Calculated density and mean nearest-neighbour distance of crystals that contain phosphorus

The table below lists the density and mean nearest-neighbour distance of 14 crystals that contain phosphorus, as calculated with AM05 in VASP 6.6.1. The mean atomic mass requires no calculation of the kind described above, since it is fixed by the formula.

| crystal | structure | density (g/cm³) | mean atomic mass (u) | mean nearest-neighbour distance (Å) |
|---|---|---|---|---|
| SrPbP | P-6m2 | 6.31 | 108.60 | 3.024 |
| In3SbAsP | Imm2 | 5.37 | 95.35 | 2.646 |
| AlInP2 | R-3m | 4.69 | 50.94 | 2.578 |
| Ta2AsP | Cm | 12.02 | 116.95 | 2.526 |
| AlGa2InSb2AsP | Cm | 4.96 | 78.83 | 2.491 |
| Ga3InSb2AsP | Cm | 5.31 | 84.18 | 2.488 |
| Al10Sb5As2P3 | Pm | 3.70 | 56.07 | 2.479 |
| TaWMo2P4 | Amm2 | 9.83 | 85.07 | 2.439 |
| Al5SbAsP3 | Pm | 3.12 | 42.45 | 2.408 |
| AlGa4P5 | I-4m2 | 3.78 | 46.07 | 2.359 |
| ZnGeP2 | I-42d | 4.17 | 49.99 | 2.344 |
| MgSiP2 | I-42d | 2.28 | 28.58 | 2.323 |
| LaNiPO | P4/nmm | 6.33 | 61.14 | 2.288 |
| B4AsP2N | Amm2 | 3.79 | 24.26 | 1.789 |

The highest density in the table belongs to Ta2AsP (12.02 g/cm³), the lowest to MgSiP2 (2.28 g/cm³). A general tendency may be observed here: the higher the mean atomic mass, the higher, as a rule, the density. Consider, as a counterexample, SrPbP and TaWMo2P4. The mean atomic mass is 108.60 u for SrPbP and 85.07 u for TaWMo2P4, whereas the density is 6.31 g/cm³ and 9.83 g/cm³, so the density of SrPbP is lower despite its higher mean atomic mass. Density is the mean atomic mass divided by the volume per atom. For SrPbP the mean atomic mass is larger than for TaWMo2P4, but the volume per atom is also larger, 28.597 Å³ against 14.370 Å³, and by enough to make SrPbP the less dense crystal.